## Calculated volume per atom and density of crystals of two elements

Below are the volume per atom and density of 14 crystals of two elements. The values come from r2SCAN+D3(BJ) calculations done in GPAW, not from measurement. Unlike the other columns, the mean atomic mass is simply worked out from the formula.

| crystal | structure | mean atomic mass (u) | volume per atom (Å³) | density (g/cm³) |
|---|---|---|---|---|
| HgI | CsCl type | 163.7 | 30.37 | 9.0 |
| TeSe2 | C2/m | 95.2 | 31.81 | 5.0 |
| CuI | zinc blende | 95.2 | 27.02 | 5.9 |
| LiMg | CsCl type | 15.6 | 19.65 | 1.3 |
| WTe2 | Pmn2_1 | 146.3 | 25.90 | 9.4 |
| Rb2S | antifluorite | 67.7 | 38.21 | 2.9 |
| CdCl2 | R-3m | 61.1 | 24.55 | 4.1 |
| SiC | P6_3mc | 20.0 | 10.29 | 3.2 |
| KBr | rock salt | 59.5 | 34.91 | 2.8 |
| OsO4 | C2/c | 50.8 | 15.05 | 5.6 |
| AgF2 | Pbca | 48.6 | 13.74 | 5.9 |
| CaLi2 | I4_1/amd | 18.0 | 27.68 | 1.1 |
| ZnTe | wurtzite | 96.5 | 27.80 | 5.8 |
| LiHg | CsCl type | 103.8 | 17.58 | 9.8 |

LiHg has the highest density in the table, 9.8 g/cm³, and CaLi2 the lowest, 1.1 g/cm³. The density and the mean atomic mass broadly follow each other in this table: where one is higher, the other is mostly higher.

An example that does not fit is AgF2, whose density (5.9 g/cm³) is higher than that of Rb2S (2.9 g/cm³), although its mean atomic mass (48.6 u) is lower than that of Rb2S (67.7 u). Comparing Rb2S with AgF2, the heavier atoms belong to Rb2S, but so does the larger volume per atom (38.21 Å³ against 13.74 Å³). Density is mean atomic mass over volume per atom, and here the volume wins, so Rb2S is the less dense of the two.